The transverse speed of sound, shear modulus and elastic constant C33 shown here for 20 crystals of space group P3m1 that contain sulfur come from MACE-MPA-0 calculations run in MACE.

| crystal | transverse speed of sound (km/s) | shear modulus (GPa) | C33 (GPa) |
|---|---|---|---|
| Mg2BeSeS2 | 2.403 | 14.84 | 116 |
| Zn5BeTeS5 | 2.725 | 31.10 | 127 |
| Mn2BeSeS2 | 1.915 | 13.34 | 122 |
| Be3HgSeS3 | 2.799 | 36.36 | 181 |
| Mg3HgTe2S2 | 1.862 | 14.53 | 58 |
| Cd4Te2SeS | 1.589 | 13.18 | 69 |
| MgHg3S4 | 1.554 | 14.50 | 78 |
| Zn4Te2SeS | 2.009 | 20.35 | 100 |
| SnPb2SeS2 | 1.692 | 19.49 | 58 |
| Zn8Se3S5 | 2.561 | 29.12 | 123 |
| ZnCd2S3 | 2.022 | 18.07 | 101 |
| Zn5CdSeS5 | 2.495 | 26.87 | 124 |
| Zn2BeHgS4 | 2.432 | 28.43 | 151 |
| Zn2Hg2SeS3 | 1.823 | 19.95 | 102 |
| Hg4Te2SeS | 1.368 | 13.74 | 65 |
| Zn3HgSeS3 | 2.160 | 24.65 | 116 |
| Mg3Cd3SeS5 | 2.137 | 16.13 | 85 |
| Zn3HgTe2S2 | 1.389 | 10.87 | 88 |
| Be2CdHgS4 | 2.243 | 23.87 | 160 |
| Zn6TeSe2S3 | 2.316 | 25.17 | 113 |

- The highest shear modulus in the table belongs to Be3HgSeS3 (36.36 GPa), the lowest to Zn3HgTe2S2 (10.87 GPa).
- In most cases, the crystals whose shear modulus is higher also have a higher transverse speed of sound.
- Zn4Te2SeS and Mg2BeSeS2 go against this tendency. The shear modulus of Zn4Te2SeS is higher (20.35 GPa against 14.84 GPa), but its transverse speed of sound is lower (2.009 km/s against 2.403 km/s).
- Shear modulus averages 15.00 GPa among the 4 crystals that contain magnesium and 22.16 GPa among the others.